For 10 films that contain lead, we calculated the density of states near the Fermi level and work function. The calculations used PBEsol and were carried out in VASP.

```json
[
  {"crystal": "Y5Mn5Al3Pb2(100)", "crystal structure": "–", "film": "10 Å, Pb at the surface", "DOS within 0.2 eV of the Fermi level (states/eV per atom)": 0.950, "work function (eV)": 3.699},
  {"crystal": "Rh7Si2Pb5(10-10)", "crystal structure": "–", "film": "11 Å, Si at the surface", "DOS within 0.2 eV of the Fermi level (states/eV per atom)": 0.575, "work function (eV)": 4.275},
  {"crystal": "RhPb(110)", "crystal structure": "CsCl type", "film": "4.7 Å", "DOS within 0.2 eV of the Fermi level (states/eV per atom)": 0.897, "work function (eV)": 4.518},
  {"crystal": "Lu2Pd2Pb(100)", "crystal structure": "P4/mbm", "film": "3.8 Å", "DOS within 0.2 eV of the Fermi level (states/eV per atom)": 0.649, "work function (eV)": 3.674},
  {"crystal": "ScPb2Se3(001)", "crystal structure": "–", "film": "8 Å, Pb at the surface", "DOS within 0.2 eV of the Fermi level (states/eV per atom)": 0.512, "work function (eV)": 3.186},
  {"crystal": "SnPb3(0001)", "crystal structure": "–", "film": "11 Å, Pb at the surface", "DOS within 0.2 eV of the Fermi level (states/eV per atom)": 0.551, "work function (eV)": 3.969},
  {"crystal": "ThPb(11-20)", "crystal structure": "–", "film": "9 Å, Pb at the surface", "DOS within 0.2 eV of the Fermi level (states/eV per atom)": 0.850, "work function (eV)": 3.309},
  {"crystal": "BaPb(001)", "crystal structure": "Cmcm", "film": "14.4 Å", "DOS within 0.2 eV of the Fermi level (states/eV per atom)": 0.566, "work function (eV)": 2.986},
  {"crystal": "Pt4Si2GePb(100)", "crystal structure": "–", "film": "7 Å, Pb at the surface", "DOS within 0.2 eV of the Fermi level (states/eV per atom)": 0.411, "work function (eV)": 4.424},
  {"crystal": "Y2CdAuPb2(110)", "crystal structure": "–", "film": "10 Å, Cd at the surface", "DOS within 0.2 eV of the Fermi level (states/eV per atom)": 0.674, "work function (eV)": 4.199}
]
```

Of all the crystals here, RhPb(110) has the largest work function, at 4.518 eV. BaPb(001) has the smallest, at 2.986 eV. The density of states near the Fermi level and the work function do not follow each other in any obvious way. A similar density of states near the Fermi level does not guarantee a similar work function. Rh7Si2Pb5(10-10) and BaPb(001) show this, with density of states near the Fermi level values of 0.575 states/eV per atom and 0.566 states/eV per atom but work function values of 4.275 eV and 2.986 eV.